# Calculated minimum direct gap, electron affinity and ionisation energy for films with (110) faces that contain nitrogen

This table holds minimum direct gap, electron affinity and ionisation energy for 10 films with (110) faces that contain nitrogen, each obtained from PBE0@PBE calculations run in GPAW. The crystal structures had been relaxed with PBE before these calculations.

```
crystal,crystal structure,film,minimum direct gap (eV),electron affinity (eV),ionisation energy (eV)
LiSi2N3(110),–,"9 Å, Li at the surface",5.917,1.14,6.8
Ca3BN3(110),P4/mmm,12.6 Å,2.416,1.48,3.9
LaNO4(110),I4_1/amd,10.0 Å,6.063,1.80,7.9
LiAgSi4N6(110),–,"9 Å, Ag at the surface",4.937,2.08,6.1
Al3PN2(110),Cmc2_1,15.1 Å,4.302,2.65,6.6
AlN(110),rock salt,12.9 Å,3.053,2.83,5.9
BN(110),zinc blende,16.6 Å,5.279,3.29,8.0
GaN(110),zinc blende,6.4 Å,3.435,3.68,7.0
InAlN2(110),I-42d,5.0 Å,2.481,3.85,6.3
GaInN2(110),I-42d,5.1 Å,2.248,4.27,6.4
```

The ionisation energy ranges from 3.9 eV for Ca3BN3(110) to 8.0 eV for BN(110). A larger minimum direct gap tends to go with a higher ionisation energy in this set. Compare AlN(110) with GaInN2(110): minimum direct gap 3.053 eV and 2.248 eV, ionisation energy 5.9 eV and 6.4 eV. Here the larger minimum direct gap comes with the lower ionisation energy.